The table below lists the substitution energy and gap between filled and empty levels of 12 sulfur-doped crystals, all calculated with r2SCAN in VASP 6.6.1.

```
crystal	crystal structure	defect	substitution energy (eV)	gap between filled and empty levels (eV)
Al4GaSb5	Imm2	S-doped, cell of 30 atoms	0.1	0.00
YSc5N6	P2/m	S-doped, cell of 24 atoms	0.9	0.00
Ga4Sb2AsP	Pm	S-doped, cell of 32 atoms	0.4	0.00
In2AsP	Cm	S-doped, cell of 24 atoms	0.0	0.00
YAlAsP	Pmm2	S-doped, cell of 32 atoms	-0.8	0.00
GaAlP2	R3m	S-doped, cell of 28 atoms	0.2	0.15
Ca3SiO	Imma	S-doped, cell of 30 atoms	3.4	0.55
SrHBr	P4/nmm	S-doped, cell of 48 atoms	2.5	0.99
In2Ge2O7	Fd-3m	S-doped, cell of 44 atoms	4.1	1.30
Ga2HgSe4	I-4	S-doped, cell of 35 atoms	-0.1	1.40
Mg2ZnCdSe4	I-42m	S-doped, cell of 32 atoms	-0.2	2.25
BeTe	zinc blende	S-doped, cell of 54 atoms	-0.9	2.35
```

The 4 crystals that contain phosphorus have a mean gap between filled and empty levels of 0.04 eV, and the rest have a mean of 1.10 eV. Sorting by gap between filled and empty levels doesn't put the substitution energy values in any recognisable order for this table. All defects here are neutral. Their energies refer to atoms exchanged with the pure elements.